## Minimum direct gaps for a set of crystals of three elements

I calculated the minimum direct gaps of 8 crystals of three elements with PBE, using ABINIT, and collected the results in the table below. All structures come from an earlier relaxation with LDA, and I used them as they were. The mean atomic mass is not a result of the calculations. It follows directly from each formula.

| crystal | mean atomic mass (u) | minimum direct gap (eV) |
|---|---|---|
| Al3BN4 (P-43m) | 18.47 | 3.4 |
| MgZnO2 (P4/mmm) | 30.42 | 3.2 |
| TiGeO4 (P2_1) | 30.75 | 4.4 |
| SiGe5N8 (I-4) | 35.95 | 2.6 |
| GeSn5N8 (Pm) | 55.59 | 0.5 |
| Rb2TeCl6 (Fm-3m) | 56.80 | 2.7 |
| Zn2TeSe (P3m1) | 84.33 | 0.7 |
| GaAlSb2 (P3m1) | 85.06 | 0.3 |

The minimum direct gap ranges from 0.3 eV for GaAlSb2 up to 4.4 eV for TiGeO4. Most crystals with a higher mean atomic mass come out with a smaller minimum direct gap. This does not hold for TiGeO4 and Al3BN4: TiGeO4 has the higher mean atomic mass of the two, 30.75 u against 18.47 u, and still the larger minimum direct gap, 4.4 eV against 3.4 eV.